Here are 14 crystals that contain selenium together with their volume per atom and formation energy. These values are calculated, not measured: the method is PBE, and the program is GPAW. Unlike the other columns, the mean atomic mass was not calculated with the method above but worked out from the formula.

```
crystal,structure,volume per atom (Å³),formation energy (eV/atom),mean atomic mass (u)
NaLiSc2Se4,P4/mmm,21.1,-1.43,54.47
ZnCdSeO,I2_12_12_1,19.5,-0.86,68.19
MgPbSe2,R-3m,25.3,-0.86,97.36
MgPbSe2,P3m1,32.9,-0.78,97.36
Li2Sb2Se3S,Pm,24.1,-0.62,65.80
Pb3Se2S,Immm,28.9,-0.55,135.27
ZrMoSe8,P422,23.3,-0.54,81.89
In2Cu2Se3S,C2,24.5,-0.46,78.21
CdPbSeS,P4/mmm,25.5,-0.44,107.66
Zn2Pb2TeSe3,Fmm2,32.4,-0.42,113.71
Cd3TeSe2,Immm,25.2,-0.40,103.80
Cd6Te3Se2S,C2,26.3,-0.37,103.94
In4Te2SeS,Cm,30.7,-0.35,103.19
AgAsSe2,P3m1,27.8,-0.06,85.18
```

If we sort by volume per atom, MgPbSe2 (P3m1) comes out on top with 32.9 Å³ and ZnCdSeO ends up last with 19.5 Å³. Now compare volume per atom with mean atomic mass. On the whole, the crystals with a larger volume per atom are also the ones whose mean atomic mass is higher. A departure from this is found for MgPbSe2 (P3m1) and CdPbSeS. Although the volume per atom of MgPbSe2 (P3m1) is larger (32.9 Å³ versus 25.5 Å³), its mean atomic mass is lower (97.36 u versus 107.66 u). The 5 crystals that contain lead have a mean volume per atom of 29.0 Å³. For the others, the mean is 24.7 Å³.